Calculated effective electron mass and minimum direct gap of crystals of four elements

Below are 11 crystals of four elements with their effective electron mass and minimum direct gap. The values come from calculations with vdW-DF-C09, run in SIESTA 5.4.2. Before these calculations, all crystal structures had been relaxed with PBE. The mean atomic mass is fixed by the formula. It is not an output of the calculations.

```
crystal              electron mass (mₑ)  minimum direct gap (eV)  mean atomic mass (u)
Y3Sc4InN8 (Pm)                      0.3                      0.4                 42.09
MgZnCdO3 (P3m1)                     0.2                      0.5                 41.68
Al5GaInAs7 (Cm)                     0.1                      1.1                 60.28
Ba2CaTi3O9 (P4/mmm)                 0.6                      2.0                 40.16
Zn2Al3GaO8 (Cm)                     0.3                      2.2                 29.24
Y2Al5BN8 (P3m1)                     0.3                      2.3                 27.22
ScAlCu2O4 (P-3m1)                   0.6                      2.3                 32.88
Ba2ZrSnO6 (P4/mmm)                  0.4                      3.0                 58.06
NaLiNb2O6 (R3)                      1.5                      3.1                 31.17
LaLu2YO6 (R32)                      0.5                      3.4                 67.38
KLaZr2O6 (Imm2)                     1.0                      3.6                 45.64
```

A larger minimum direct gap goes with a larger effective electron mass in most cases here. Compare Y2Al5BN8 and Ba2CaTi3O9. The minimum direct gap is larger for Y2Al5BN8 (2.3 eV) than for Ba2CaTi3O9 (2.0 eV). The effective electron mass is smaller for Y2Al5BN8 (0.3 mₑ) than for Ba2CaTi3O9 (0.6 mₑ).